This table holds maximum atomic spin moment and maximum gap near the Fermi level of 11 point defects in crystals that contain oxygen, each computed with HSE06@PBE using GPAW 26.7.0. Relaxation was done separately, with r2SCAN, ahead of these calculations.

```json
[
  {"crystal": "YPO4", "crystal structure": "I4_1/amd", "defect": "P vacancy, cell of 35 atoms", "max. spin moment of an atom (μB)": 0.8, "max. gap near the Fermi level (eV)": 3.2},
  {"crystal": "Si3GeO8", "crystal structure": "C2", "defect": "Si vacancy (site 1 of 2), cell of 23 atoms", "max. spin moment of an atom (μB)": 0.6, "max. gap near the Fermi level (eV)": 2.7},
  {"crystal": "Li2ZrTeO6", "crystal structure": "R3", "defect": "Te vacancy, cell of 39 atoms", "max. spin moment of an atom (μB)": 0.5, "max. gap near the Fermi level (eV)": 1.6},
  {"crystal": "YTaO4", "crystal structure": "P2/c", "defect": "Y-on-Ta antisite, cell of 24 atoms", "max. spin moment of an atom (μB)": 0.3, "max. gap near the Fermi level (eV)": 4.1},
  {"crystal": "InBO3", "crystal structure": "R-3c", "defect": "4.17% N", "max. spin moment of an atom (μB)": 0.3, "max. gap near the Fermi level (eV)": 3.1},
  {"crystal": "LiTaO3", "crystal structure": "R3c", "defect": "8.33% N", "max. spin moment of an atom (μB)": 0.3, "max. gap near the Fermi level (eV)": 2.0},
  {"crystal": "Li2PNO2", "crystal structure": "Cmc2_1", "defect": "25% C", "max. spin moment of an atom (μB)": 0.2, "max. gap near the Fermi level (eV)": 4.0},
  {"crystal": "ZrO2", "crystal structure": "P4_2/nmc", "defect": "6.25% P", "max. spin moment of an atom (μB)": 0.2, "max. gap near the Fermi level (eV)": 1.9},
  {"crystal": "SiO2", "crystal structure": "P3_221", "defect": "16.7% Sb", "max. spin moment of an atom (μB)": 0.2, "max. gap near the Fermi level (eV)": 2.7},
  {"crystal": "RbNa2BO3", "crystal structure": "Pmmn", "defect": "Si-doped, cell of 28 atoms", "max. spin moment of an atom (μB)": 0.2, "max. gap near the Fermi level (eV)": 2.0},
  {"crystal": "SiGe3O8", "crystal structure": "C2", "defect": "Al-doped, cell of 24 atoms", "max. spin moment of an atom (μB)": 0.1, "max. gap near the Fermi level (eV)": 5.0}
]
```

Knowing the maximum gap near the Fermi level of a crystal here says little about its maximum atomic spin moment. Al-doped SiGe3O8 has the largest maximum gap near the Fermi level (5.0 eV), the Te vacancy in Li2ZrTeO6 the smallest (1.6 eV).